For 9 crystals of four elements, the estimated Vickers hardness and density were calculated with MACE-MPA-0, using MACE, and are given below. The column of mean atomic mass was derived from the formulas alone.

| crystal | structure | estimated Vickers hardness (GPa) | mean atomic mass (u) | density (g/cm³) |
|---|---|---|---|---|
| GaB5Sb2As4 | Cm | 7.0 | 56 | 5.50 |
| GaIn2Sb2P | I-4m2 | 3.3 | 96 | 5.19 |
| AlGaIn2Sb4 | Amm2 | 3.1 | 102 | 5.14 |
| AlGaIn2Sb4 | R3m | 3.1 | 102 | 5.13 |
| Ga2In4As5P | Cm | 3.7 | 84 | 5.12 |
| Ga3AsPN | P3m1 | 5.2 | 55 | 4.87 |
| Al2In2Sb3As | Cmm2 | 3.2 | 90 | 4.83 |
| Al3In2As3P2 | R3m | 4.5 | 60 | 4.06 |
| Al3AsPN | P3m1 | 5.1 | 33 | 3.13 |

Where the mean atomic mass was higher, the estimated Vickers hardness was usually lower. One counterexample was GaB5Sb2As4, whose mean atomic mass of 56 u was higher than that of Al3AsPN, at 33 u. Its estimated Vickers hardness, 7.0 GPa, was nevertheless higher than the 5.1 GPa found for Al3AsPN.

A mean estimated Vickers hardness of 3.5 GPa was found for the 6 crystals that contain indium, compared with 5.8 GPa for the remaining ones. The mean atomic mass of GaB5Sb2As4, 56 u, was close to that of Ga3AsPN, 55 u. Their estimated Vickers hardnesses differed clearly, however: 7.0 GPa against 5.2 GPa.